Crystals of space group R32: calculated transverse speed of sound and volume per atom

I calculated the transverse speed of sound and volume per atom of 10 crystals of space group R32 with PET-OMat-S in UPET 0.3.1 and list the results in the table below.

| crystal | transverse speed of sound (km/s) | volume per atom (Å³) |
|---|---|---|
| Hf3Ti3N4 | 3.458 | 12.660 |
| Cr3Mo3Ge2 | 3.432 | 13.671 |
| Co5Os | 3.113 | 11.153 |
| CoOs5 | 3.092 | 13.786 |
| TiCo5 | 2.921 | 11.391 |
| Cr3Mo3Sn2 | 2.679 | 15.342 |
| Nb5Mo3 | 2.361 | 17.684 |
| Ti3Ta3Al2 | 2.234 | 17.134 |
| Ru5Mo3 | 2.167 | 14.756 |
| Cr3Mo3Pb2 | 1.910 | 16.350 |

In general, the volume per atom is smaller where the transverse speed of sound is higher, although the trend is not strict. Compare Hf3Ti3N4 and Co5Os. The transverse speed of sound of Hf3Ti3N4 is higher (3.458 km/s against 3.113 km/s), but its volume per atom is larger (12.660 Å³ against 11.153 Å³), contrary to the tendency. The tendency fails as well for Cr3Mo3Ge2 against TiCo5: the transverse speed of sound is higher for Cr3Mo3Ge2 (3.432 km/s vs. 2.921 km/s), but the volume per atom of Cr3Mo3Ge2 is larger (13.671 Å³ vs. 11.391 Å³). I find a similar transverse speed of sound for Co5Os and CoOs5, 3.113 km/s against 3.092 km/s, while the volume per atom separates them clearly, 11.153 Å³ against 13.786 Å³. The transverse speed of sound decreases monotonically in the series Cr3Mo3Ge2 3.432 km/s, Cr3Mo3Sn2 2.679 km/s, Cr3Mo3Pb2 1.910 km/s.